**Niobium-doped crystals: distance to the site's neighbours and change in volume per atom**

The following values of distance to the site's neighbours and change in volume per atom were obtained by calculation for 10 niobium-doped crystals. All calculations used r2SCAN+D3(BJ)-ATM as implemented in the unnamed code.

```
crystal      crystal structure                      defect  mean distance to neighbours (Å)  change in volume (%)
TiAl3               Cu3Au type  Nb-doped, cell of 32 atoms                           2.8031                 0.216
LaTaO4                  Cmc2_1  Nb-doped, cell of 24 atoms                           1.9890                −0.046
AlAs               zinc blende  Nb-doped, cell of 54 atoms                           2.5427                 0.698
CaTa4O11                P6_322  Nb-doped, cell of 32 atoms                           1.9900                 0.043
In                      I4/mmm  Nb-doped, cell of 32 atoms                           3.1523                −2.764
ZnS                     P6_3mc  Nb-doped, cell of 32 atoms                           2.4428                 1.590
HfS3                    P2_1/m  Nb-doped, cell of 48 atoms                           2.5715                −0.662
BaSrZr2O6                I-42m  Nb-doped, cell of 40 atoms                           2.0369                −0.688
Hf3Te2S4                  P3m1  Nb-doped, cell of 36 atoms                           2.5319                −1.142
HfTi2Pt4Sb4              I-42m  Nb-doped, cell of 44 atoms                           2.6589                 0.321
```

Within this set, the distance to the site's neighbours gives no clear indication of the change in volume per atom. Nb-doped AlAs and Nb-doped Hf3Te2S4 have nearly the same distance to the site's neighbours (2.5427 Å and 2.5319 Å) but clearly different values of change in volume per atom (0.698 % and −1.142 %).